# Crystals that contain gadolinium, with calculated maximum atomic spin moment and degree of spin polarisation near the Fermi level

Values of maximum atomic spin moment and degree of spin polarisation near the Fermi level for 11 crystals that contain gadolinium. They were calculated in FLEUR with WC. The calculations use structures relaxed beforehand with PBEsol. Mean atomic mass comes from the formula alone, not from the calculations.

```
crystal,max. spin moment of an atom (μB),degree of spin polarisation (%),mean atomic mass (u)
GdCrGe3 (P6_3/mmc),6.804,65.4,85
GdS (rock salt),6.805,50.7,95
GdSn3 (Cu3Au type),6.850,28.7,128
GdMgFe4 (F-43m),6.831,24.1,67
GdPtSn2 (P4/mmm),6.937,17.6,147
GdYSi4 (I-4m2),6.877,13.7,60
GdNi5 (P6/mmm),6.911,4.8,75
GdRh5 (P6/mmm),6.938,2.9,112
GdCu5 (P6/mmm),6.973,2.3,79
GdInPt4 (F-43m),6.904,1.4,175
GdMgNi4 (F-43m),6.959,0.9,69
```

The degree of spin polarisation near the Fermi level mostly runs against the maximum atomic spin moment. A larger maximum atomic spin moment tends to mean a lower degree of spin polarisation near the Fermi level. An example that breaks the trend is GdPtSn2, whose maximum atomic spin moment of 6.937 μB is larger than the 6.904 μB of GdInPt4, but whose degree of spin polarisation near the Fermi level of 17.6 % is higher than the 1.4 % of GdInPt4. For maximum atomic spin moment, the top value is 6.973 μB, for GdCu5. The bottom value is 6.804 μB, for GdCrGe3.